## Substitution energy and distance to the site's neighbours of point defects in crystals that contain oxygen

Below are the substitution energy and distance to the site's neighbours of 19 point defects in crystals that contain oxygen. None of these numbers are measured. They come from PET-OMAD-S calculations done in UPET 0.3.1.

| crystal | crystal structure | defect | substitution energy (eV) | mean distance to neighbours (Å) |
|---|---|---|---|---|
| W3MoO12 | Pmm2 | V-doped, cell of 32 atoms | 1.4 | 1.82 |
| Al3InO6 | R3 | Si-doped, cell of 40 atoms | 1.8 | 1.82 |
| HfWO5 | Pmma | Nb-doped, cell of 28 atoms | −0.3 | 1.96 |
| Mg4SiSnO8 | F-43m | Al-doped, cell of 28 atoms | 0.7 | 1.97 |
| ReW2O9 | Cmmm | Nb-doped, cell of 24 atoms | −1.1 | 1.97 |
| Ba2MgWO6 | Fm-3m | Ta-doped, cell of 40 atoms | −1.3 | 1.99 |
| GeO2 | P4_2/mnm | Se-doped, cell of 48 atoms | 4.5 | 2.00 |
| IrWO4 | Cmmm | Ta-doped, cell of 24 atoms | −2.7 | 2.00 |
| HfWO4 | Cmmm | Ta-doped, cell of 24 atoms | −3.2 | 2.02 |
| ZnGeO3 | R3c | In-doped, cell of 40 atoms | 0.6 | 2.07 |
| TaNbO5 | P2/m | Zr-doped, cell of 28 atoms | −0.1 | 2.07 |
| Rh3IrO8 | C2/m | In-doped, cell of 24 atoms | −0.5 | 2.09 |
| ScTaO4 | Pnc2 | Zr-doped, cell of 24 atoms | 0.7 | 2.10 |
| Zn2CdO3 | P3m1 | Sn-doped, cell of 24 atoms | −0.5 | 2.15 |
| NaLiTa2O6 | R3 | Mg-doped, cell of 40 atoms | −0.7 | 2.16 |
| Mg3Zn2O5 | I4/mmm | Bi-doped, cell of 50 atoms | 6.5 | 2.31 |
| Ag5Pb2O6 | P-31m | Au-doped, cell of 26 atoms | 0.9 | 2.32 |
| BiVO4 | I4_1/a | Pb-doped, cell of 24 atoms | 1.2 | 2.49 |
| LiAg2AsO4 | I-42m | Hg-doped, cell of 32 atoms | 0.2 | 2.56 |

Of all the entries, Bi-doped Mg3Zn2O5 comes out with the highest substitution energy (6.5 eV) and Ta-doped HfWO4 with the lowest (−3.2 eV). For these crystals, knowing the substitution energy does not help much in guessing the distance to the site's neighbours. Averaged over the 6 entries that contain tungsten, the substitution energy is −1.2 eV, compared with 1.2 eV for the remaining ones.